Computed maximum atomic spin moment and gap between filled and empty levels of point defects in crystals that contain nitrogen

For 6 point defects in crystals that contain nitrogen, the maximum atomic spin moment and gap between filled and empty levels were computed at the PBEsol0 level with the unnamed plane-wave code. The values are given in the table. The geometries were taken from an earlier relaxation with PBEsol.

| crystal | crystal structure | defect | max. spin moment of an atom (μB) | gap between filled and empty levels (eV) |
|---|---|---|---|---|
| Sc3Al3GaIn4BN12 | P3 | In vacancy (site 3 of 4), cell of 23 atoms | 0.7 | 1.846 |
| GaInN2 | P-4m2 | In vacancy, −0.5% biaxial strain in the (001) plane, cell of 31 atoms | 0.5 | 1.197 |
| Sn3N4 | P31c | C-doped, cell of 28 atoms | 0.5 | 2.197 |
| AlN | zinc blende | C-doped, cell of 54 atoms | 0.4 | 0.000 |
| SiGeN2O | P2_1 | Ga-doped, cell of 30 atoms | 0.3 | 0.918 |
| Ge3N4 | Fd-3m | C-doped, cell of 28 atoms | 0.4 | 0.000 |

The data showed a general tendency for the gap between filled and empty levels to be larger where the maximum atomic spin moment was larger. The comparison of C-doped AlN with Ga-doped SiGeN2O ran counter to this: a maximum atomic spin moment of 0.4 μB against 0.3 μB came with a gap between filled and empty levels of 0.000 eV against 0.918 eV, so the gap between filled and empty levels of C-doped AlN was smaller.